Volume per atom, Debye temperature and longitudinal speed of sound in a set of crystals that contain zinc

Below are 6 crystals that contain zinc. Their volume per atom, Debye temperature and longitudinal speed of sound come from PBE calculations carried out in VASP.

```
crystal   structure  volume per atom (Å³)  elastic Debye temperature (K)  longitudinal speed of sound (km/s)
Mg3Zn2O5       C2/m                  9.83                          667.3                                 7.6
Sc2ZnO4      spinel                 12.25                          600.9                                 7.6
Ca3ZnO4       Pm-3m                 13.25                          603.2                                 7.3
ZnCd3O4       P-43m                 15.78                          252.2                                 4.6
Zn4Se3S       Pm-3m                 18.70                          303.6                                 4.5
CdZnS2       Pmc2_1                 22.99                          270.6                                 4.6
```

Crystals with a higher longitudinal speed of sound mostly have a smaller volume per atom. CdZnS2 and Zn4Se3S go against this tendency: CdZnS2 has the higher longitudinal speed of sound (4.6 km/s against 4.5 km/s), yet its volume per atom, 22.99 Å³, is larger than that of Zn4Se3S, 18.70 Å³. Among these crystals, Mg3Zn2O5 has the smallest volume per atom, 9.83 Å³, while that of CdZnS2 is largest, 22.99 Å³.